Table of density, formation energy and volume per atom for crystals of space group Pmmm

Using the unnamed code with r2SCAN, I obtained density, formation energy and volume per atom for 8 crystals of space group Pmmm. These are listed in the table. The column with the mean atomic mass comes from the formulas, not from the calculations.

| crystal | density (g/cm³) | mean atomic mass (u) | formation energy (eV/atom) | volume per atom (Å³) |
|---|---|---|---|---|
| Ge6Te3SeS2 | 5.591 | 80 | 0.0057 | 23.80 |
| TiNbAl12W2 | 5.677 | 52 | -0.3228 | 15.21 |
| Ti3NbSi2Ge2 | 5.843 | 55 | -0.4396 | 15.56 |
| Sn6Te3SeS2 | 5.880 | 103 | -0.2638 | 29.14 |
| Ti3WSi2Ge2 | 7.262 | 66 | -0.2858 | 15.12 |
| Pb6Te3SeS2 | 7.770 | 147 | -0.5275 | 31.51 |
| Hg6Te3SeS2 | 9.484 | 144 | -0.0281 | 25.23 |
| CuAuPd4Sn2 | 11.849 | 115 | -0.3321 | 16.18 |

The largest volume per atom in the table belongs to Pb6Te3SeS2 (31.51 Å³), the smallest to Ti3WSi2Ge2 (15.12 Å³). On the whole, a larger volume per atom goes with a higher mean atomic mass in this table. This does not hold for Ge6Te3SeS2 and CuAuPd4Sn2. Although Ge6Te3SeS2 has the larger volume per atom (23.80 Å³ against 16.18 Å³), its mean atomic mass of 80 u is lower than that of CuAuPd4Sn2, 115 u. The mean volume per atom is 27.42 Å³ for the 4 crystals that contain sulfur and 15.52 Å³ for those that do not. Down the group, the volume per atom grows from one member to the next: Ge6Te3SeS2 23.80 Å³, Sn6Te3SeS2 29.14 Å³, Pb6Te3SeS2 31.51 Å³.